### Calculated volume per atom and density for crystals of space group Pmm2 that contain phosphorus

The table lists the volume per atom and density of 9 crystals of space group Pmm2 that contain phosphorus, calculated with PBE in VASP. No calculation enters the mean atomic mass, which is fixed by the chemical formula.

| crystal | mean atomic mass (u) | volume per atom (Å³) | density (g/cm³) |
|---|---|---|---|
| B4SbP3 | 32.24 | 13.20 | 4.06 |
| P | 30.97 | 14.70 | 3.50 |
| Ga4P3N | 48.23 | 18.29 | 4.38 |
| Al3BP4 | 26.96 | 18.37 | 2.44 |
| AlGa3P4 | 45.01 | 20.86 | 3.58 |
| AlBSb3P2 | 66.43 | 22.57 | 4.89 |
| Ga4As3P | 66.83 | 22.99 | 4.83 |
| NdTl2P3 | 107.65 | 25.45 | 7.03 |
| Ga4Sb3P | 84.39 | 27.52 | 5.09 |

Of the crystals in the table, Ga4Sb3P has the largest volume per atom (27.52 Å³) and B4SbP3 the smallest volume per atom (13.20 Å³). The mean atomic mass mostly increases together with the volume per atom. Al3BP4 departs from this trend. Its volume per atom is larger than that of B4SbP3 (18.37 Å³ against 13.20 Å³), yet its mean atomic mass is lower (26.96 u against 32.24 u).